### Computed density, formation energy and mean nearest-neighbour distance of crystals of space group I4mm

Here we have 12 crystals of space group I4mm. Their density, formation energy and mean nearest-neighbour distance were computed with PBEsol, using VASP. The mean atomic mass in the table is not a calculated result: it follows directly from the chemical formula.

\begin{tabular}{lrrrr}
\hline
crystal & mean atomic mass (u) & density (g/cm³) & formation energy (eV/atom) & mean nearest-neighbour distance (Å) \\
\hline
Fe2NiPt2 & 112 & 14.61 & -0.051 & 2.479 \\
AlAgSn & 85 & 7.12 & 0.050 & 2.862 \\
Ba3NbAlO7 & 54 & 6.17 & -2.947 & 2.131 \\
WSiS5 & 53 & 3.08 & 0.133 & 2.230 \\
AgAuSn & 141 & 12.17 & -0.087 & 2.825 \\
InAgSi & 84 & 7.41 & 0.250 & 2.837 \\
Hf2TiCN2 & 74 & 11.15 & -1.646 & 2.167 \\
ZrPtSn3S7 & 72 & 5.26 & -0.483 & 2.450 \\
InPdSi & 83 & 7.88 & -0.170 & 2.679 \\
LaScCdO4 & 51 & 6.02 & -2.281 & 2.029 \\
AlCuPt & 95 & 11.78 & -0.577 & 2.568 \\
AlGaInN3 & 42 & 6.46 & -0.347 & 2.000 \\
\hline
\end{tabular}

There is a clear tendency in the table for a higher formation energy to come with a larger mean nearest-neighbour distance. The tendency does not hold for WSiS5 and InPdSi. The formation energy is 0.133 eV/atom for WSiS5 and -0.170 eV/atom for InPdSi, while the mean nearest-neighbour distance is 2.230 Å and 2.679 Å respectively, so the mean nearest-neighbour distance of WSiS5 is smaller. The formation energy runs from -2.947 eV/atom for Ba3NbAlO7 up to 0.250 eV/atom for InAgSi. Calculations of this kind don't tell us whether all of these crystals can be made. Some of them exist only on paper.